For 9 crystals that contain zinc, the Poisson's ratio and mean nearest-neighbour distance given here were computed with Stillinger-Weber, using LAMMPS 22 Jul 2025. The column of mean atomic masses is derived from the formulas and is independent of the calculations.

| crystal | Poisson's ratio | mean nearest-neighbour distance (Å) | mean atomic mass (u) |
|---|---|---|---|
| Zn2Cd3Se2S3 (Cm) | 0.278 | 2.4346 | 72 |
| ZnCd2SeS2 (P3m1) | 0.281 | 2.4821 | 72 |
| Zn2Cd4Se3S3 (P3m1) | 0.264 | 2.4845 | 76 |
| ZnHgSeS (P3m1) | 0.323 | 2.4645 | 94 |
| ZnCdTeSe (Pmm2) | 0.299 | 2.5704 | 96 |
| ZnCd3Te2SeS (Cm) | 0.290 | 2.5450 | 96 |
| Zn2Cd2Te3Se (Fmm2) | 0.309 | 2.5906 | 102 |
| Zn2CdHgTe2Se2 (Pc) | 0.310 | 2.5480 | 107 |
| Zn2HgTe2Se (P3m1) | 0.338 | 2.5789 | 111 |

- No crystal here exceeds Zn2HgTe2Se in Poisson's ratio, and none falls below Zn2Cd4Se3S3, whose value of 0.264 compares with 0.338 for Zn2HgTe2Se.
- The mean atomic mass and the Poisson's ratio move largely in step, and a higher Poisson's ratio is found mostly among the crystals whose mean atomic mass is higher.
- Not every pair follows it, however. For Zn2Cd2Te3Se the mean atomic mass is 102 u and for ZnHgSeS it is 94 u, so Zn2Cd2Te3Se has the higher mean atomic mass, but its Poisson's ratio of 0.309 is lower than the 0.323 found for ZnHgSeS.
- Separating out the 3 crystals that contain mercury gives a mean Poisson's ratio of 0.324 for that group and 0.287 for the remainder.